We calculated outward shift of the neighbours and defect formation energy for 10 point defects in crystals that contain carbon with PBEsol in VASP, and the results are collected in the table below.

| crystal | crystal structure | defect | mean outward shift of neighbours (Å) | defect formation energy (eV) |
|---|---|---|---|---|
| SnC | P6_3mc | Sn vacancy (site 2 of 2), cell of 31 atoms | 0.21 | 7.747 |
| ZrWC | P3m1 | Zr vacancy, cell of 26 atoms | 0.10 | 4.467 |
| Sr2Sc2As2C | P-6m2 | Sr vacancy, cell of 27 atoms | 0.15 | 2.342 |
| TiAlWC | P-6m2 | W-on-Ti antisite, cell of 32 atoms | 0.01 | 1.390 |
| Nb2CN | R-3m | C vacancy, cell of 27 atoms | 0.01 | 0.991 |
| Si7Sn2C | Cm | C-on-Sn antisite (site 1 of 2), cell of 30 atoms | -0.53 | 0.831 |
| Ta2NbC3 | P-3m1 | C vacancy (next to 3 Nb and 3 Ta), cell of 23 atoms | 0.04 | 0.581 |
| Ta2VC3 | P-3m1 | V-on-Ta antisite, cell of 24 atoms | -0.04 | 0.360 |
| Si4SnC | Imm2 | Si vacancy (site 2 of 4), cell of 29 atoms | -0.36 | -0.423 |
| Hf2Nb2PC2N | I4/mmm | N-on-P antisite, cell of 32 atoms | -0.14 | -2.509 |

Sorting by outward shift of the neighbours mostly sorts by defect formation energy as well: crystals with a larger outward shift of the neighbours generally show a higher defect formation energy. The trend breaks for the V-on-Ta antisite in Ta2VC3 and the C-on-Sn antisite in Si7Sn2C. With -0.04 Å against -0.53 Å, the outward shift of the neighbours of the V-on-Ta antisite in Ta2VC3 is larger, while its defect formation energy of 0.360 eV is lower than the 0.831 eV of the C-on-Sn antisite in Si7Sn2C.

The defects are neutral, and their energies are for atoms exchanged with the pure elements.